Calculations with PW91 in SIESTA gave Fermi velocity, density, minimum optical phonon frequency and mean nearest-neighbour distance for 6 crystals that contain silver. The results are listed below.

| crystal | structure | mean Fermi velocity (×10⁵ m/s) | density (g/cm³) | min. optical phonon at Γ (cm⁻¹) | mean nearest-neighbour distance (Å) |
|---|---|---|---|---|---|
| AgMo | Pmma | 3.7 | 10.21 | -121.7 | 2.69 |
| LiLaAg2 | P4/mmm | 5.2 | 6.49 | -31.7 | 3.11 |
| Zn2CoAg | P4/mmm | 4.7 | 8.95 | 91.1 | 2.56 |
| Al2CuAg | Imm2 | 9.2 | 6.07 | 95.8 | 2.67 |
| ScAg2 | I4/mmm | 5.1 | 7.69 | 126.8 | 2.91 |
| TiAl2Ag | P4/mmm | 4.5 | 5.31 | 145.8 | 2.82 |

Sorted by density, the crystals show a mostly falling minimum optical phonon frequency. A crystal with a higher density usually has a lower minimum optical phonon frequency. Zn2CoAg does not follow this. Its density is higher than that of LiLaAg2, 8.95 g/cm³ against 6.49 g/cm³. Yet its minimum optical phonon frequency is higher: 91.1 cm⁻¹ against -31.7 cm⁻¹. TiAl2Ag has the highest minimum optical phonon frequency in the table, 145.8 cm⁻¹. The lowest minimum optical phonon frequency belongs to AgMo, with -121.7 cm⁻¹.

With PW91, calculated volumes usually exceed measured ones slightly. The densities come out slightly low. Note on the table: a negative phonon frequency denotes an imaginary frequency. Such a mode indicates that this form of the structure is not stable.